**Data for crystals that contain sodium: mean nearest-neighbour distance, effective electron mass and band gap**

The table below lists the mean nearest-neighbour distance, effective electron mass and band gap of 13 crystals that contain sodium, as calculated with r2SCAN in VASP 6.6.1. The mean atomic mass in the table is not a result of the calculations but follows from the formula.

```
crystal,structure,mean nearest-neighbour distance (Å),electron mass (mₑ),band gap (eV),mean atomic mass (u)
NaAl2Ag3B2S8,C2,2.1415,0.265,2.6,42
NaAuC2N2,R-3,1.5241,0.267,1.8,45
NaLiSe2,P3m1,2.6557,0.319,0.7,47
Na4Ag5P3,P-1,2.4927,0.321,0.6,60
NaScSn2O6,P4/mmm,2.1448,0.361,2.3,40
Na3LiO2,Pn-3m,2.3070,0.412,3.2,18
Cs2NaAlF6,Fm-3m,2.1417,0.468,8.0,43
NaLiH2S2,Pm,1.7687,0.516,3.9,16
Na4InBH8Cl2O8,P-4m2,1.3755,0.531,4.3,18
NaBO2,I-42d,1.6866,0.547,7.1,16
NaP3H2O9,P-1,1.4547,0.569,6.4,17
Na3SeO4F,I4/mcm,1.9856,0.617,4.4,26
NaLiTaNbSe6,Amm2,2.4653,0.926,1.0,78
```

Crystals with a higher mean atomic mass mostly have a larger mean nearest-neighbour distance as well. This does not hold for NaAuC2N2 and Na3LiO2. The mean atomic mass of NaAuC2N2 is higher (45 u against 18 u), but its mean nearest-neighbour distance is smaller (1.5241 Å against 2.3070 Å). In this set, the mean nearest-neighbour distance is largest for NaLiSe2 and smallest for Na4InBH8Cl2O8, with values of 2.6557 Å and 1.3755 Å.